Here we turn to 16 crystals of space group I4/mcm. Their mean nearest-neighbour distance and density, as calculated with PET-OMAD-S in UPET, are listed in the table that follows. The mean atomic mass listed in the table follows from the formula of each crystal and does not depend on the calculations.

```
crystal	mean nearest-neighbour distance (Å)	density (g/cm³)	mean atomic mass (u)
K3ZnH5	2.123	2.1	20.9
CaBe2N2	1.814	2.8	17.2
Ca5Ge3H	2.541	3.3	46.6
SrBe2N2	1.857	3.8	26.7
ZnAl2	2.615	4.1	39.8
KAlTe2	2.849	4.3	80.3
SrTiO3	2.084	5.2	36.7
SrZrO3	2.184	5.5	45.4
ZnCdTe2	2.930	7.3	108.2
SrHfO3	2.170	7.8	62.8
Al2Au	2.651	8.1	83.6
Zr2Rh	2.774	8.2	95.1
PbTiO3	2.110	8.4	60.6
TlSe	2.871	8.6	141.7
Hf2Ir	2.759	15.8	183.1
GaPt3	2.612	18.5	163.7
```

On the whole, crystals with a larger mean nearest-neighbour distance also tend to have a higher mean atomic mass, although the trend is not without exceptions. KAlTe2 is one case that doesn't fit. Its mean nearest-neighbour distance of 2.849 Å is larger than the 2.612 Å of GaPt3. Its mean atomic mass of 80.3 u is lower than the 163.7 u of GaPt3. The crystals ZnAl2 and SrHfO3 also go against the tendency. With 2.615 Å against 2.170 Å, ZnAl2 has the larger mean nearest-neighbour distance of the two, but its mean atomic mass (39.8 u) is lower than the 62.8 u of SrHfO3. The crystals Zr2Rh and Hf2Ir have nearly the same mean nearest-neighbour distance, 2.774 Å and 2.759 Å, yet their mean atomic mass differs clearly, at 95.1 u for Zr2Rh and 183.1 u for Hf2Ir.